Crystals of space group P4mm that contain oxygen: calculated band gap, effective hole mass and volume per atom

Table 1 gives calculated values of band gap, effective hole mass and volume per atom for 8 crystals of space group P4mm that contain oxygen. The calculations used PBEsol and were run in the unnamed plane-wave code.

```
crystal	band gap (eV)	hole mass (mₑ)	volume per atom (Å³)
TiSnPb2O6	2.2	0.577	13.2
ZrHf2Pb3O9	2.1	0.570	14.2
ZrSn2Pb3O9	1.9	0.974	13.9
ZrTi2Pb3O9	1.6	0.499	13.1
ZrTiSn2O6	1.5	0.476	13.5
ZrSnO3	1.3	0.499	14.2
W2SO5	0.4	1.297	17.8
Th2PIO2	0.4	0.340	21.0
```

The volume per atom ranges from 13.1 Å³ for ZrTi2Pb3O9 to 21.0 Å³ for Th2PIO2. Crystals with a larger band gap tend to have a smaller volume per atom. One exception concerns ZrHf2Pb3O9 and ZrTiSn2O6. Of the two, ZrHf2Pb3O9 has the larger band gap, at 2.1 eV compared with 1.5 eV. Its volume per atom of 14.2 Å³ is nevertheless larger than the 13.5 Å³ found for ZrTiSn2O6. A mean volume per atom of 13.8 Å³ is found for the 5 crystals that contain zirconium. The other crystals give a mean of 17.3 Å³.